The following table gives the band gaps of 11 crystals that contain oxygen, as calculated with PBE in GPAW 26.7.0. The atomic positions and cell shapes were taken from an earlier relaxation with PBEsol. The column for the mean atomic mass was determined by the formula of each compound, not by the calculations.

```json
[
  {"crystal": "PbO2", "structure": "rutile", "band gap (eV)": 0.0, "mean atomic mass (u)": 80},
  {"crystal": "Ba2TaBiO6", "structure": "Amm2", "band gap (eV)": 0.5, "mean atomic mass (u)": 76},
  {"crystal": "MgZn3O4", "structure": "Pm", "band gap (eV)": 1.3, "mean atomic mass (u)": 36},
  {"crystal": "HfTiO4", "structure": "P4/mmm", "band gap (eV)": 1.4, "mean atomic mass (u)": 48},
  {"crystal": "HfGeO4", "structure": "Cmmm", "band gap (eV)": 1.7, "mean atomic mass (u)": 53},
  {"crystal": "CaTi2PbO6", "structure": "I-42m", "band gap (eV)": 1.9, "mean atomic mass (u)": 44},
  {"crystal": "TaNO", "structure": "P2_1/c", "band gap (eV)": 1.9, "mean atomic mass (u)": 70},
  {"crystal": "SnSiO4", "structure": "Pc", "band gap (eV)": 2.7, "mean atomic mass (u)": 35},
  {"crystal": "Mg4HfGeO8", "structure": "P3m1", "band gap (eV)": 3.6, "mean atomic mass (u)": 34},
  {"crystal": "TiSiO4", "structure": "P6_3mc", "band gap (eV)": 4.1, "mean atomic mass (u)": 23},
  {"crystal": "SiO2", "structure": "P6_322", "band gap (eV)": 6.4, "mean atomic mass (u)": 20}
]
```

On the whole, the band gap decreased as the mean atomic mass increased, so that crystals with a higher mean atomic mass mostly had a smaller band gap. A comparison of TaNO and MgZn3O4 gave a contrary result: TaNO had a higher mean atomic mass (70 u, against 36 u for MgZn3O4), but its band gap was larger (1.9 eV, against 1.3 eV).